Table: effective hole mass, elastic constant C13 and shear modulus of crystals that contain beryllium

The table lists 8 crystals that contain beryllium together with their effective hole mass, elastic constant C13 and shear modulus. All values were calculated with PBE in GPAW.

```
crystal     structure  hole mass (mₑ)  C13 (GPa)  shear modulus (GPa)
ZnBeHgTe3        P3m1             0.2         27                20.48
BeSiAs2         I-42d             0.2         48                57.29
Be2HgTe2Se      I-4m2             0.2         40                27.14
BeCd2Te2Se       P3m1             0.2         29                17.75
ZnBeCdTe3        P3m1             0.3         26                21.01
MgZnBeTe3        P3m1             0.3         25                20.19
ZnBeS2           P3m1             0.6         41                43.11
BePdF6            R-3             3.2         43                42.82
```

Of all the crystals here, BeSiAs2 has the highest elastic constant C13, with 48 GPa. The lowest elastic constant C13 is found for MgZnBeTe3, with 25 GPa. On the whole, a higher shear modulus goes with a higher elastic constant C13 in this table. A few crystals may not follow this. ZnBeCdTe3 and BeCd2Te2Se go against this tendency. ZnBeCdTe3 has the higher shear modulus of the two (21.01 GPa and 17.75 GPa), but its elastic constant C13 of 26 GPa is lower than that of BeCd2Te2Se, which is 29 GPa. Averaged over the 5 crystals that contain tellurium, the elastic constant C13 is 29 GPa. Averaged over all other crystals, it is 44 GPa.